## Table of elastic constant C11, density, elastic constant C13 and elastic constant C33 for crystals that contain caesium

VASP 6.6.1 calculations with PBEsol gave the elastic constant C11, density, elastic constant C13 and elastic constant C33 of the 8 crystals that contain caesium in the table.

\begin{tabular}{lrrrrr}
\hline
crystal & structure & C11 (GPa) & density (g/cm³) & C13 (GPa) & C33 (GPa) \\
\hline
Cs2IF & P4/mbm & 19 & 4.341 & 6.45 & 36.5 \\
CsAlC2O6 & R-3 & 165 & 3.570 & 38.49 & 71.0 \\
Cs2ScAgCl6 & P4/mmm & 64 & 3.705 & 11.07 & 25.1 \\
CsNaF2 & R-3m & 47 & 4.274 & 21.30 & 57.1 \\
Cs2MgS2O6 & R-3m & 114 & 4.096 & 14.64 & 16.7 \\
CsMg4P3 & P4/mmm & 90 & 2.726 & 11.39 & 45.0 \\
CsMo2BiO8 & P-3m1 & 50 & 4.204 & 12.48 & 24.5 \\
CsInSe2 & I4/mcm & 36 & 5.200 & 7.94 & 73.2 \\
\hline
\end{tabular}

No crystal in the table exceeds CsInSe2 in density (5.200 g/cm³), and none falls below CsMg4P3 (2.726 g/cm³). On the whole, the density is lower for crystals whose elastic constant C11 is higher. The tendency fails for CsAlC2O6 compared with CsMg4P3. Its elastic constant C11 is higher (165 GPa against 90 GPa), but its density is higher (3.570 g/cm³ against 2.726 g/cm³).